We look at 17 crystals of space group R3m in this table. The columns hold the elastic constant C12 and volume per atom. Every value was calculated with MACE 0.3.16 using MACE-MPA-0.

| crystal | C12 (GPa) | volume per atom (Å³) |
|---|---|---|
| HfTaSiC | 125 | 14.724 |
| Cr3PO7 | 124 | 11.946 |
| CoNi3Cu4 | 123 | 11.380 |
| Zn6CuO7 | 104 | 12.353 |
| ScAlSb2O6 | 96 | 13.601 |
| Al4Bi3AsO12 | 95 | 11.797 |
| TiCoSi2Ge2 | 85 | 15.512 |
| InB4Sb5 | 68 | 21.170 |
| Si3Ge5C2 | 59 | 17.695 |
| Al2Ga3As2N3 | 56 | 15.387 |
| ZnIrAs2 | 45 | 22.273 |
| Li4CdAu2Sn | 37 | 17.434 |
| Mg2TeS | 35 | 28.706 |
| Hg7Se5S2 | 31 | 29.919 |
| Mg6CdTe5Se2 | 30 | 32.547 |
| Mn2TeSe | 28 | 29.478 |
| NaAgBrCl | 25 | 24.769 |

- For Mg6CdTe5Se2 the volume per atom is 32.547 Å³. No crystal in the table goes above that. For CoNi3Cu4 it is 11.380 Å³, and none goes below.
- Now compare volume per atom and elastic constant C12. Crystals with a larger volume per atom mostly have a lower elastic constant C12. This is a tendency, not a strict rule.
- Here is a case that breaks the rule. HfTaSiC has a volume per atom of 14.724 Å³, Al4Bi3AsO12 one of 11.797 Å³. So the volume per atom is larger for HfTaSiC. Its elastic constant C12 is 125 GPa, though, and that is higher than 95 GPa for Al4Bi3AsO12.